Table of maximum shift of a host atom, outward shift of the neighbours, gap between filled and empty levels and maximum atomic spin moment for aluminium vacancies in crystals that contain nitrogen

Below are 15 aluminium vacancies in crystals that contain nitrogen. The maximum shift of a host atom, outward shift of the neighbours, gap between filled and empty levels and maximum atomic spin moment in the table come from PBE calculations run in VASP 6.6.1.

```
crystal     crystal structure                                      defect  max. shift of a host atom (Å)  mean outward shift of neighbours (Å)  gap between filled and empty levels (eV)  max. spin moment of an atom (μB)
Al5GaN6                    R3  Al vacancy (site 3 of 3), cell of 47 atoms                          0.234                                 0.199                                     0.696                               0.4
Al2GaN3                    R3  Al vacancy (site 1 of 2), cell of 47 atoms                          0.245                                 0.201                                     0.655                               0.4
Al5BN6                     R3  Al vacancy (site 2 of 3), cell of 47 atoms                          0.233                                 0.125                                     0.557                               0.5
ScAlN2                    R3m                Al vacancy, cell of 27 atoms                          0.473                                 0.405                                     0.492                               0.5
ScAlGa2N4               P-42m                Al vacancy, cell of 31 atoms                          0.349                                 0.330                                     0.364                               0.4
Al2GaInN4                 I-4  Al vacancy (site 1 of 2), cell of 31 atoms                          0.245                                 0.243                                     0.246                               0.5
GaAlN2                     Cm  Al vacancy (site 1 of 3), cell of 35 atoms                          0.242                                 0.234                                     0.153                               0.4
ScAl2InN4                P3m1  Al vacancy (site 2 of 2), cell of 31 atoms                          0.394                                 0.337                                     0.052                               0.5
Al3InN4                 P-43m                Al vacancy, cell of 31 atoms                          0.343                                 0.333                                     0.029                               0.4
Al3Ga2InN6               P3m1  Al vacancy (site 3 of 3), cell of 35 atoms                          0.327                                 0.302                                     0.000                               0.5
AlGa2N3                  P3m1  Al vacancy (site 2 of 2), cell of 35 atoms                          0.304                                 0.294                                     0.000                               0.5
Al3GaB2N6                  Cm  Al vacancy (site 2 of 3), cell of 35 atoms                          0.217                                 0.095                                     0.000                               0.5
AlBN2                   P-4m2                Al vacancy, cell of 31 atoms                          0.202                                 0.044                                     0.000                               0.2
Ga3AlN4                    Cm  Al vacancy (site 1 of 2), cell of 31 atoms                          0.294                                 0.271                                     0.000                               0.5
AlGaIn2N4                P3m1                Al vacancy, cell of 31 atoms                          0.336                                 0.336                                     0.000                               0.4
```

For this set, knowing the maximum atomic spin moment tells you little about the gap between filled and empty levels.